Given below are layer spacing and mean nearest-neighbour distance of 11 sheets that contain sulfur, as calculated with r2SCAN+rVV10 using VASP.

| crystal | form | layer spacing (Å) | mean nearest-neighbour distance (Å) |
|---|---|---|---|
| SnTeS | parallel, Te over Sn | 6.4427 | 2.7268 |
| ZrHfTe2S2 | 2 layers | 6.5226 | 2.6528 |
| ScGe2SbS5 | 2 layers | 15.4117 | 2.6263 |
| Sn2SeS3 | 3 layers | 6.0640 | 2.5920 |
| SnS2 | 2 layers | 5.9859 | 2.5689 |
| ZrSnS4 | 3 layers | 5.9297 | 2.5572 |
| MoTeS | 2 layers | 6.7338 | 2.5222 |
| NbS2 | parallel, S over S | 6.6147 | 2.4851 |
| TaS2 | 2 layers | 6.0818 | 2.4687 |
| GaInS2 | 2 layers | 7.8974 | 2.4293 |
| WS2 | turned 180°, S over W | 6.2686 | 2.4084 |

No consistent trend links the mean nearest-neighbour distance to the layer spacing across these crystals.